The table lists the mean nearest-neighbour distance, effective electron mass, effective hole mass and band gap of 9 crystals that contain lithium, calculated with PBE+D3(BJ) in Quantum ESPRESSO 7.5.

```
crystal	mean nearest-neighbour distance (Å)	electron mass (mₑ)	hole mass (mₑ)	band gap (eV)
NaLiHgTe2 (P-4m2)	2.896	0.07	0.197	0.39
Li2MgO2 (P-3m1)	1.946	0.54	1.263	5.29
Li2Be2SbAs (P-6m2)	2.457	0.19	0.316	0.88
Li4I3Cl (P3m1)	2.567	0.39	1.103	4.38
Li2TeO3 (C2/c)	1.905	1.61	2.382	3.24
LiAlSe2 (R-3m)	2.591	0.41	0.482	1.46
LiAsNF (R3m)	1.893	0.63	1.465	1.45
LiAlBr4 (Cmmm)	2.509	0.33	1.080	2.36
SrLi4Se2F2 (P4/mmm)	2.314	0.53	0.393	1.61
```

Where the mean nearest-neighbour distance is larger, the effective electron mass is usually smaller. LiAlSe2 and Li2Be2SbAs do not follow this: LiAlSe2 has the larger mean nearest-neighbour distance (2.591 Å against 2.457 Å), but its effective electron mass is larger (0.41 mₑ against 0.19 mₑ). Of all entries, the mean nearest-neighbour distance is largest for NaLiHgTe2, at 2.896 Å, and smallest for LiAsNF, at 1.893 Å.